## Crystals of two elements: mean nearest-neighbour distance, density of states near the Fermi level and minimum optical phonon frequency

Below are the mean nearest-neighbour distance, density of states near the Fermi level and minimum optical phonon frequency of 9 crystals of two elements. All values were calculated with PBEsol using the unnamed plane-wave code.

| crystal | structure | mean nearest-neighbour distance (Å) | DOS within 0.2 eV of the Fermi level (states/eV per atom) | min. optical phonon at Γ (cm⁻¹) |
|---|---|---|---|---|
| Ag2Au7 | P-31m | 2.869 | 0.257 | 45 |
| Pt2Bi3 | P6_3/mmc | 2.831 | 0.480 | 27 |
| CaGa2 | P6_3/mmc | 2.741 | 0.126 | 110 |
| TiMo6 | C2/m | 2.684 | 0.606 | 122 |
| ZrSi2 | Fddd | 2.643 | 0.329 | 170 |
| Si7Sn | P3m1 | 2.382 | 0.101 | 56 |
| RuS2 | rutile | 2.301 | 0.364 | -53 |
| Si3C | P-4m2 | 2.050 | 0.151 | 179 |
| OsB2 | P6_3/mmc | 1.971 | 0.327 | 132 |

Knowing the minimum optical phonon frequency of a crystal in this table tells us little about its density of states near the Fermi level. Of the crystals in the table, TiMo6 has the highest density of states near the Fermi level, at 0.606 states/eV per atom, and Si7Sn the lowest, at 0.101 states/eV per atom.

In the table above, a negative frequency stands for an imaginary one. Any imaginary frequency means the structure is not stable in this form.